**Calculated maximum zone-centre phonon frequency without LO shift and minimum optical phonon frequency of crystals of space group P3m1 that contain tin**

For 9 crystals of space group P3m1 that contain tin, maximum zone-centre phonon frequency without LO shift and minimum optical phonon frequency were calculated with PBE in the unnamed plane-wave code and are tabulated below. Mean atomic masses come directly from the formulas, not from the calculations.

| crystal | max. phonon at Γ, no LO shift (cm⁻¹) | mean atomic mass (u) | min. optical phonon at Γ (cm⁻¹) |
|---|---|---|---|
| ZnSn2Te2Se | 173 | 106.16 | 16 |
| Ge13Sn3 | 262 | 81.27 | 27 |
| Si2SnPb5 | 408 | 151.36 | 16 |
| CdSnTeSe | 145 | 109.42 | 42 |
| Sn2PbTe2Se | 135 | 129.80 | 21 |
| SiGe2Sn | 361 | 73.01 | 41 |
| SiGe4Sn3 | 344 | 84.34 | 30 |
| Mg4SiSn3P8 | 499 | 45.58 | 55 |
| SiGe4Sn | 365 | 72.89 | 46 |

Crystals whose mean atomic mass is higher tend to have a lower minimum optical phonon frequency. This does not hold for CdSnTeSe and Ge13Sn3. Although CdSnTeSe has the higher mean atomic mass (109.42 u against 81.27 u), its minimum optical phonon frequency of 42 cm⁻¹ is higher than the 27 cm⁻¹ of Ge13Sn3.